**Calculated electron affinity, ionisation energy and band gap of films with (11-20) faces**

This section records the electron affinity, ionisation energy and band gap calculated for 19 films with (11-20) faces. All values came from WC calculations carried out in SIESTA. Relaxation of the crystal structures had been carried out beforehand with PBEsol.

| crystal | crystal structure | film | electron affinity (eV) | ionisation energy (eV) | band gap (eV) |
|---|---|---|---|---|---|
| Mg2Zn3S5(11-20) | R3m | 3.9 Å | 2.9 | 6.399 | 3.50 |
| MgCd4Te2Se3(11-20) | R3m | 4.4 Å | 3.4 | 5.750 | 2.37 |
| La2SO2(11-20) | P-3m1 | 6.0 Å | 1.4 | 3.705 | 2.34 |
| ZnBe3Se2S2(11-20) | R3m | 9.0 Å | 3.9 | 5.855 | 1.95 |
| ScAlN2(11-20) | P3m1 | 5.0 Å | 2.3 | 4.131 | 1.84 |
| Li3AgPCl(11-20) | R3m | 7.1 Å | 2.4 | 4.260 | 1.83 |
| AlInO3(11-20) | R3m | 6.5 Å | 4.9 | 6.558 | 1.66 |
| CdHgTeS(11-20) | P3m1 | 8.7 Å | 3.9 | 5.305 | 1.44 |
| Al2TeC(11-20) | R3m | 3.6 Å | 3.5 | 4.914 | 1.41 |
| SiGe2Sn(11-20) | P3m1 | 8.2 Å, H-capped | 3.2 | 4.593 | 1.37 |
| GaN(11-20) | wurtzite | 4.8 Å | 4.2 | 5.566 | 1.36 |
| Si(11-20) | P6_3/mmc | 9.6 Å, H-capped | 3.5 | 4.751 | 1.27 |
| Rb2K3Bi5S10(11-20) | – | 10 Å, Rb at the surface | 2.8 | 3.993 | 1.20 |
| KBiS2(11-20) | – | 10 Å, K at the surface | 3.0 | 4.224 | 1.17 |
| Tl3AsSe3(11-20) | R3m | 9.8 Å | 3.5 | 4.580 | 1.08 |
| Al4C3(11-20) | R-3m | 8.3 Å | 3.8 | 4.720 | 0.93 |
| K3Ag2Bi5S10(11-20) | – | 10 Å, Ag at the surface | 4.5 | 5.282 | 0.75 |
| CdSiN2(11-20) | R3m | 6.3 Å | 4.4 | 5.179 | 0.73 |
| CaCd2As2(11-20) | P-3m1 | 8.7 Å | 3.6 | 4.179 | 0.57 |

The electron affinity ranged from 1.4 eV for La2SO2(11-20) to 4.9 eV for AlInO3(11-20). The table showed a tendency for the ionisation energy to be higher in crystals where the electron affinity was larger. Compared with Mg2Zn3S5(11-20), Al4C3(11-20) had a larger electron affinity, 3.8 eV against 2.9 eV, and yet a lower ionisation energy, 4.720 eV against 6.399 eV, contrary to the tendency.